7 point defects in crystals that contain oxygen were calculated with PBE in CP2K. The table gives their gap between filled and empty levels and defect formation energy.

| crystal | crystal structure | defect | gap between filled and empty levels (eV) | defect formation energy (eV) |
|---|---|---|---|---|
| MgZnO2 | P3m1 | Mg-on-Zn antisite (site 2 of 2), cell of 32 atoms | 1.722 | −2.2 |
| SrSb2O6 | P-31m | O interstitial, cell of 28 atoms | 1.679 | 1.7 |
| TaNbO5 | Pmm2 | H interstitial, cell of 29 atoms | 0.450 | 2.8 |
| Mg2TiGeO6 | R3 | F interstitial, cell of 41 atoms | 0.000 | 1.6 |
| BaTiO3 | P4mm | Ba vacancy, cell of 29 atoms | 0.000 | 8.6 |
| ZrO2 | Pbcn | Zr interstitial, cell of 25 atoms | 0.000 | 3.9 |
| CrAuO2 | R-3m | Cr vacancy, cell of 27 atoms | 0.000 | 4.3 |

The defect formation energy and the gap between filled and empty levels tend to move in opposite directions across the table. Compare the H interstitial in TaNbO5 with the F interstitial in Mg2TiGeO6: defect formation energy 2.8 eV and 1.6 eV, gap between filled and empty levels 0.450 eV and 0.000 eV. Here the higher defect formation energy comes with the larger gap between filled and empty levels. The defect formation energy is highest for the Ba vacancy in BaTiO3 at 8.6 eV and lowest for the Mg-on-Zn antisite in MgZnO2 at −2.2 eV.

These are neutral defects, and their energies use the pure elements as the source and sink of atoms.